## Results: lattice parameter c and mean nearest-neighbour distance of crystals of space group P6_3/mcm that contain tin

For 7 crystals of space group P6_3/mcm that contain tin, the lattice parameter c and mean nearest-neighbour distance were computed with SevenNet-l3i5 using SevenNet, and the results are collected in the following table.

```
crystal	c (Å)	mean nearest-neighbour distance (Å)
Hf5CuSn3	5.8134	2.8228
Zr5CuSn3	5.8969	2.8567
Zr5SiSn3	5.9050	2.8525
Zr5AgSn3	5.9344	2.9428
Zr5AuSn3	5.9696	2.9273
Th5Sn3	6.4585	3.2256
La5Sn3	6.9775	3.3067
```

The lattice parameters c range from 5.8134 Å for Hf5CuSn3 to 6.9775 Å for La5Sn3. In general, the lattice parameter c is larger where the mean nearest-neighbour distance is larger. A counterexample is Zr5CuSn3, whose mean nearest-neighbour distance (2.8567 Å) is larger than that of Zr5SiSn3 (2.8525 Å) but whose lattice parameter c (5.8969 Å) is smaller than the value for Zr5SiSn3 (5.9050 Å). The mean lattice parameter c is 5.9265 Å among the 4 crystals that contain zirconium and 6.4165 Å among those that do not. Descending the group for the exchanged element (Zr5CuSn3 5.8969 Å, Zr5AgSn3 5.9344 Å, Zr5AuSn3 5.9696 Å), each step raises the lattice parameter c.